**Computed volume per atom and density for crystals that contain cadmium**

For 11 crystals that contain cadmium, the volume per atom and density were calculated with PBE using VASP, and the results are given in the following table.

| crystal | volume per atom (Å³) | density (g/cm³) |
|---|---|---|
| Mg4Cd (P1) | 24.4 | 2.85 |
| ZnCdSe4S2 (P-4m2) | 28.9 | 4.00 |
| CdGeS2 (P4/mmm) | 20.4 | 5.08 |
| CdF2 (rutile) | 16.2 | 5.14 |
| CdO2 (P6_3/mmc) | 15.3 | 5.23 |
| CaLa2Cd3 (P6/mmm) | 33.8 | 5.36 |
| Cd3Te2Se (I-4m2) | 34.2 | 5.43 |
| Be2CdO3 (P6/mmm) | 8.8 | 5.62 |
| Cd2Te3 (Pm-3m) | 35.9 | 5.63 |
| MgCd3Te2 (R-3m) | 28.0 | 6.10 |
| Zn5Cd2Te (P3) | 22.4 | 6.30 |

No clear relation between the density and the volume per atom was apparent in this table. I used the relation that density equals the mean atomic mass over the volume per atom. In units of u and Å³ this ratio was converted to g/cm³ with a factor of 1.6605.